# Computed effective electron mass and formation energy of selected crystals that contain tin

Listed below are 11 crystals that contain tin together with their effective electron mass and formation energy. All values were obtained from PBE calculations performed in VASP.

```
crystal        structure  electron mass (mₑ)  formation energy (eV/atom)
Mg4SiGe2SnN8          P1                0.26                       -0.66
Mg4Si3SnN8          P3m1                0.22                       -0.69
Cs2Sn2I3Br3         Pmmm                0.10                       -1.18
CaSnSe2             R-3m                0.20                       -1.19
SnO2              C222_1                0.48                       -1.29
BaSn2PbO6         P4/nbm                0.51                       -1.77
CaZnSn2O6             R3                0.25                       -1.88
HfSiGe2Sn4O16       Fmmm                0.22                       -1.91
Si4GeSn2CO16          C2                0.69                       -2.01
Si2SnO6             C222                0.63                       -2.29
ZrSnO4                Pc                0.53                       -2.51
```

Of the crystals listed, Mg4SiGe2SnN8 has the highest formation energy (-0.66 eV/atom) and ZrSnO4 the lowest (-2.51 eV/atom). Crystals with a higher formation energy tend to have a smaller effective electron mass, although the relation is not strict. One case that departs from this is Mg4SiGe2SnN8, whose formation energy of -0.66 eV/atom exceeds the -1.19 eV/atom of CaSnSe2, while its effective electron mass of 0.26 mₑ is larger than the 0.20 mₑ of CaSnSe2.